The table below gives calculated density of states near the Fermi level, formation energy and maximum atomic spin moment for 9 crystals that contain lead, obtained with rev-vdW-DF2 as implemented in VASP.

| crystal | DOS within 0.2 eV of the Fermi level (states/eV per atom) | formation energy (eV/atom) | max. spin moment of an atom (μB) |
|---|---|---|---|
| FePb2N2 (I4/mmm) | 0.52 | 0.60 | 2.980 |
| CrPb2N2 (I4/mmm) | 0.36 | 0.53 | 2.148 |
| MnPb2N2 (I4/mmm) | 0.27 | 0.51 | 3.098 |
| Mn2PbP2 (P6_3/mmc) | 0.64 | 0.08 | 2.286 |
| Mo2GePbTe6 (R3) | 0.47 | 0.04 | 1.872 |
| FePbCO2 (P4/mmm) | 0.42 | −0.17 | 1.948 |
| Cr2GePbO6 (P4mm) | 0.41 | −1.66 | 2.107 |
| Cr2SnPbO6 (P4mm) | 0.40 | −1.71 | 2.060 |
| TaRuPb2O6 (Pmm2) | 0.31 | −1.81 | 0.687 |

Crystals with a larger maximum atomic spin moment generally also have a higher formation energy, although the pattern is not without exceptions. One counter-example is Cr2GePbO6, whose maximum atomic spin moment of 2.107 μB is larger than the 1.872 μB of Mo2GePbTe6. Even so, its formation energy is lower, at −1.66 eV/atom compared with 0.04 eV/atom.